# Density, band gap, volume per atom and lattice parameter c results for crystals of space group I-4 that contain nitrogen

The following density, band gap, volume per atom and lattice parameter c values were obtained from unnamed-code calculations with PBE. The set comprised 9 crystals of space group I-4 that contain nitrogen. Measured band gaps were usually larger than those obtained with PBE. Densities obtained with PBE were expected to be slightly low, since the method usually gives slightly larger volumes than measured.

| crystal | density (g/cm³) | band gap (eV) | volume per atom (Å³) | c (Å) |
|---|---|---|---|---|
| AlIn2SbN4 | 5.908 | 0.20 | 15.26 | 9.9254 |
| GeSn5N8 | 6.297 | 0.25 | 14.66 | 7.3371 |
| AlGaIn2N4 | 5.925 | 0.87 | 13.39 | 9.3741 |
| AlIn2BN4 | 5.885 | 1.32 | 11.41 | 8.5941 |
| SiGe5N8 | 5.282 | 1.95 | 11.30 | 6.7726 |
| Mg2SiSnN4 | 4.178 | 2.02 | 12.49 | 8.8879 |
| ZrSi5N8 | 3.800 | 3.27 | 10.73 | 6.6590 |
| HfSi5N8 | 4.784 | 3.35 | 10.69 | 6.6553 |
| Si5GeN8 | 3.834 | 3.54 | 10.06 | 6.5875 |

The volume per atom ranged from 10.06 Å³ for Si5GeN8 to 15.26 Å³ for AlIn2SbN4. As a rule, where the band gap was larger, the volume per atom was smaller. Mg2SiSnN4 and AlIn2BN4 went against this trend. Mg2SiSnN4 had the larger band gap of the two (2.02 eV against 1.32 eV), yet its volume per atom was larger: 12.49 Å³ against 11.41 Å³. The mean volume per atom was 11.05 Å³ among the 5 crystals that contain silicon and 13.68 Å³ among the rest.